The following table reports the longitudinal speed of sound, density and transverse speed of sound of 13 crystals of space group R3 that contain germanium. All values were computed at the PET-OMAD-S level with UPET 0.3.1.

```
crystal        longitudinal speed of sound (km/s)  density (g/cm³)  transverse speed of sound (km/s)
RuMo3Ge4                                      5.8             9.51                               3.2
Pd4Si3Ge                                      4.7             8.47                               1.6
Nb3V3GaGe                                     5.4             7.98                               2.7
Ge3Sn3N8                                      5.6             6.22                               2.9
MgCdGe2O6                                     6.6             5.95                               3.5
MgZnGe2O6                                     7.1             5.57                               3.8
Sr3Ga3SiGe2H3                                 4.4             4.88                               2.7
Ca3Ga3Ge2SnH3                                 4.4             4.64                               2.6
Ba2SrAl3Ge3H3                                 4.6             4.57                               2.8
Ba3Al3SiGe2H3                                 4.6             4.49                               2.8
BaSr2Al3Ge3H3                                 4.7             4.38                               2.9
Ba3Al3Si2GeH3                                 4.8             4.22                               2.9
Si13Ge                                        7.7             2.57                               4.4
```

The transverse speed of sound and the density appear to be unrelated in this table. Those 6 crystals that contain hydrogen show a mean density of 4.53 g/cm³, whereas the others show 6.61 g/cm³. The highest density in the table is that of RuMo3Ge4, at 9.51 g/cm³, whereas Si13Ge, at 2.57 g/cm³, has the lowest.